We take 14 crystals of space group I4/mmm and compare their maximum atomic spin moments, calculated with PBEsol using VASP 6.6.1. The crystal structures were relaxed beforehand with PBE, a different method from the one used here. The mean atomic mass is not a calculated result. It follows directly from the formula.

```json
[
  {"crystal": "Na2Ti2Sb2O", "mean atomic mass (u)": 57.3, "max. spin moment of an atom (μB)": 0.001},
  {"crystal": "BaCo2As2", "mean atomic mass (u)": 81.0, "max. spin moment of an atom (μB)": 0.460},
  {"crystal": "CeAl2Ga2", "mean atomic mass (u)": 66.7, "max. spin moment of an atom (μB)": 0.588},
  {"crystal": "LiTlRu2", "mean atomic mass (u)": 103.4, "max. spin moment of an atom (μB)": 0.689},
  {"crystal": "Ni3Pt2", "mean atomic mass (u)": 113.2, "max. spin moment of an atom (μB)": 0.709},
  {"crystal": "Ni5Pd3", "mean atomic mass (u)": 76.6, "max. spin moment of an atom (μB)": 0.814},
  {"crystal": "VO2", "mean atomic mass (u)": 27.6, "max. spin moment of an atom (μB)": 0.994},
  {"crystal": "KMn2As2", "mean atomic mass (u)": 59.8, "max. spin moment of an atom (μB)": 1.993},
  {"crystal": "MnFe6Co", "mean atomic mass (u)": 56.1, "max. spin moment of an atom (μB)": 2.254},
  {"crystal": "Fe3Ni2", "mean atomic mass (u)": 57.0, "max. spin moment of an atom (μB)": 2.632},
  {"crystal": "Fe3Pt2", "mean atomic mass (u)": 111.5, "max. spin moment of an atom (μB)": 2.814},
  {"crystal": "MnFe3Ni4", "mean atomic mass (u)": 57.2, "max. spin moment of an atom (μB)": 2.993},
  {"crystal": "MnNi4Cu3", "mean atomic mass (u)": 60.0, "max. spin moment of an atom (μB)": 3.266},
  {"crystal": "BaMnSb2", "mean atomic mass (u)": 108.9, "max. spin moment of an atom (μB)": 3.792}
]
```

BaMnSb2 has the largest maximum atomic spin moment in the table, 3.792 μB, while Na2Ti2Sb2O has the smallest, 0.001 μB. Knowing the mean atomic mass here tells you little about the maximum atomic spin moment. For the 5 crystals that contain manganese, the mean maximum atomic spin moment comes to 2.860 μB. The others average 1.078 μB. Ni3Pt2 and Fe3Pt2 have nearly the same mean atomic mass, 113.2 u and 111.5 u, but clearly different maximum atomic spin moments, 0.709 μB and 2.814 μB.